**Computed bulk modulus, density of states near the Fermi level and elastic constant C44 of crystals of the CsCl type that contain zinc**

For this part of the report, 6 crystals of the CsCl type that contain zinc were calculated with PBE in VASP, and their bulk modulus, density of states near the Fermi level and elastic constant C44 are given in the table.

| crystal | bulk modulus (GPa) | DOS within 0.2 eV of the Fermi level (states/eV per atom) | C44 (GPa) |
|---|---|---|---|
| MnZn | 97.40 | 0.5 | 107 |
| ZnAu | 116.71 | 0.2 | 46 |
| YZn | 60.17 | 1.1 | 43 |
| ZnPb | 42.75 | 0.5 | 3 |
| ZnCu | 114.30 | 0.3 | 83 |
| BaZn | 20.51 | 0.8 | 16 |

At the top end, the density of states near the Fermi level of YZn was 1.1 states/eV per atom. At the bottom end was ZnAu, with a density of states near the Fermi level of 0.2 states/eV per atom. Crystals with a higher density of states near the Fermi level tended to have a lower bulk modulus. YZn and ZnPb went against this. With 1.1 states/eV per atom, YZn had a higher density of states near the Fermi level than ZnPb, which had 0.5 states/eV per atom. Even so, the bulk modulus of YZn, 60.17 GPa, was higher than that of ZnPb, 42.75 GPa.